**Table: minimum direct gap, formation energy and effective electron mass of crystals that contain magnesium**

Using VASP at the PBEsol level, we calculated the minimum direct gap, formation energy and effective electron mass of 13 crystals that contain magnesium. The values are listed below. The mean atomic mass needs no calculation, since it follows from the formula alone.

| crystal | structure | minimum direct gap (eV) | mean atomic mass (u) | formation energy (eV/atom) | electron mass (mₑ) |
|---|---|---|---|---|---|
| Mg2ScNbO6 | Pmm2 | 2.727 | 28.25 | -2.72 | 0.482 |
| Mg2ZnCdO4 | P4mm | 2.090 | 36.30 | -1.95 | 0.244 |
| MgSiO3 | Imm2 | 4.557 | 20.08 | -2.73 | 0.373 |
| Mg3CdF8 | Cmmm | 5.236 | 28.11 | -3.19 | 0.560 |
| Mg4TeSeS2 | Cm | 1.909 | 45.99 | -1.19 | 0.228 |
| Mg3ZnSeS3 | Pm | 2.539 | 39.18 | -1.22 | 0.206 |
| Ca2MgCdI2N2 | Cmm2 | 0.636 | 62.34 | -0.76 | 0.272 |
| MgZnAs2O7 | C2 | 2.717 | 31.96 | -1.65 | 0.337 |
| Mg2Bi2O7 | C2/m | 0.598 | 52.60 | -1.45 | 0.186 |
| KMgBi | P4/nmm | 0.463 | 90.79 | -0.50 | 0.059 |
| MgCd4Se5 | I-4m2 | 0.808 | 86.88 | -0.69 | 0.083 |
| Mg3Cd2O5 | I-4m2 | 0.886 | 37.77 | -2.00 | 0.242 |
| Mg6Te5Se | P-3m1 | 1.073 | 71.90 | -0.88 | 0.220 |

On the whole, the effective electron mass is smaller where the mean atomic mass is higher. Ca2MgCdI2N2 and Mg3ZnSeS3 go against this tendency. The mean atomic mass is higher for Ca2MgCdI2N2 (62.34 u) than for Mg3ZnSeS3 (39.18 u), whereas the effective electron mass of Ca2MgCdI2N2, 0.272 mₑ, is larger than that of Mg3ZnSeS3, 0.206 mₑ.